This table covers 16 crystals of space group P-6m2. Its columns give the formation energy, volume per atom and density of states near the Fermi level, computed with r2SCAN using VASP. One column is different. The mean atomic mass comes from the formula, not from the calculations.

\begin{tabular}{lrrrr}
\hline
crystal & formation energy (eV/atom) & volume per atom (Å³) & DOS within 0.2 eV of the Fermi level (states/eV per atom) & mean atomic mass (u) \\
\hline
HfAlWC & -0.43 & 14.594 & 0.529 & 100.3 \\
Li2CdSi & 0.31 & 18.206 & 0.460 & 38.6 \\
AlInSn4N2 & 0.39 & 20.393 & 0.314 & 80.6 \\
Hf2NbMoN4 & -1.32 & 10.902 & 0.404 & 75.2 \\
AgPd2Sn & -0.18 & 19.570 & 0.338 & 109.9 \\
Nb2AsP & -0.92 & 16.928 & 0.203 & 72.9 \\
SrAg4CS & 0.44 & 21.116 & 0.216 & 80.5 \\
Ni4GeSn & -0.14 & 12.623 & 0.602 & 71.0 \\
Cd3BiSbAs2 & 0.14 & 34.063 & 0.187 & 116.8 \\
Fe4AsC2Cl & 0.23 & 11.514 & 0.468 & 44.7 \\
InAg4Bi & 0.12 & 21.061 & 0.281 & 125.9 \\
Cs2ZrPCl & -0.97 & 40.856 & 0.865 & 84.7 \\
Ta2Nb2CrN5 & -1.12 & 10.398 & 0.246 & 67.0 \\
NbVN2 & -1.31 & 9.753 & 0.124 & 43.0 \\
Ta2VN3 & -1.31 & 10.135 & 0.053 & 75.8 \\
AlRu7 & -0.10 & 13.583 & 0.759 & 91.8 \\
\hline
\end{tabular}

Cs2ZrPCl has the highest density of states near the Fermi level here, 0.865 states/eV per atom. Ta2VN3 has the lowest, 0.053 states/eV per atom. Does the volume per atom follow the density of states near the Fermi level? In this table, not in any clear way.